What follows are the calculated maximum atomic spin moment and gap between filled and empty levels of 7 point defects in crystals that contain silicon. The method was PBE+D3(BJ), and the program was Quantum ESPRESSO 7.5. These calculations start from structures relaxed with PBE.

| crystal | crystal structure | defect | max. spin moment of an atom (μB) | gap between filled and empty levels (eV) |
|---|---|---|---|---|
| Si2GeN4 | I-42d | N interstitial, cell of 29 atoms | 0.2 | 0.303 |
| Si3Ge3N8 | R3 | C-doped, cell of 28 atoms | 0.4 | 1.097 |
| SiGeO4 | I-4 | Sb-doped, cell of 30 atoms | 0.1 | 0.216 |
| SiC | P6_3mc | 16.7% Sb | 0.4 | 0.427 |
| SiO2 | R32 | Bi-doped, cell of 27 atoms | 0.2 | 0.425 |
| Si5GeN8 | Pm | 12.5% O | 0.2 | 0.308 |
| Si3N4 | P6_3/m | C-doped, cell of 42 atoms | 0.4 | 1.024 |

At the top of the gap between filled and empty levels scale sits C-doped Si3Ge3N8, with 1.097 eV. At the bottom sits Sb-doped SiGeO4, with 0.216 eV. The gap between filled and empty levels and the maximum atomic spin moment mostly move together. A larger gap between filled and empty levels usually comes with a larger maximum atomic spin moment.